# The defect formation energy and maximum shift of a host atom of point defects in crystals that contain sodium

We calculate the defect formation energy and maximum shift of a host atom of 17 point defects in crystals that contain sodium with SevenNet-0 in SevenNet 0.13.0, and the following table reports the results.

| crystal | crystal structure | defect | defect formation energy (eV) | max. shift of a host atom (Å) |
|---|---|---|---|---|
| NaTiSi2O6 | C2/c | Ti vacancy, cell of 39 atoms | 3.36 | 0.7 |
| Ba2NaCu2AgO4 | P-1 | Ba vacancy, cell of 29 atoms | 4.25 | 1.2 |
| Na4Li2MnCl8 | I4/mmm | Na-on-Li antisite, cell of 30 atoms | -0.23 | 0.1 |
| Na5ReO6 | C2/m | Na vacancy (site 1 of 3), cell of 35 atoms | 2.61 | 0.4 |
| NaPt2 | cubic Laves | O interstitial, cell of 25 atoms | -0.50 | 0.3 |
| NaLiAsPN4 | I-4 | O interstitial, cell of 33 atoms | 0.75 | 0.5 |
| NaS2 | I-42d | S vacancy (2-fold site), cell of 23 atoms | -0.64 | 1.5 |
| Na3In2Ag | Fd-3m | Na-on-In antisite, cell of 24 atoms | 0.51 | 0.2 |
| Na4CuPdF8 | P-1 | F vacancy (site 3 of 4), cell of 27 atoms | 2.55 | 1.0 |
| NaCuAs | P6_3/mmc | Cu vacancy, cell of 23 atoms | 1.00 | 0.1 |
| NaAlSi | P4/nmm | O interstitial, cell of 25 atoms | -3.46 | 0.3 |
| Na2Mn2SbAs | P4mm | Sb vacancy, cell of 23 atoms | 1.97 | 0.1 |
| Na2LiF3 | P-3m1 | F vacancy (next to 3 Li and 3 Na), cell of 23 atoms | 5.55 | 0.2 |
| Ba3Na2SrLi2H12 | P-4m2 | Li vacancy, cell of 39 atoms | 1.97 | 0.6 |
| CsNaH2O2 | Pm | O vacancy (6-fold site), cell of 47 atoms | 3.64 | 1.2 |
| KNaSb2O6 | R3 | Na-on-K antisite, cell of 40 atoms | 0.12 | 0.1 |
| Na6GeSe | P-6m2 | Na vacancy (11-fold site), cell of 23 atoms | 0.30 | 0.8 |

Across the table, the defect formation energy and the maximum shift of a host atom vary without a recognizable pattern. A mean defect formation energy of 2.80 eV characterizes the 5 crystals that contain oxygen, compared with 0.81 eV for the others. The F vacancy in Na2LiF3 shows the highest defect formation energy in the table (5.55 eV), while the O interstitial in NaAlSi shows the lowest (-3.46 eV). Throughout, the defects are neutral, and the pure elements serve as the reference for the atoms that are exchanged.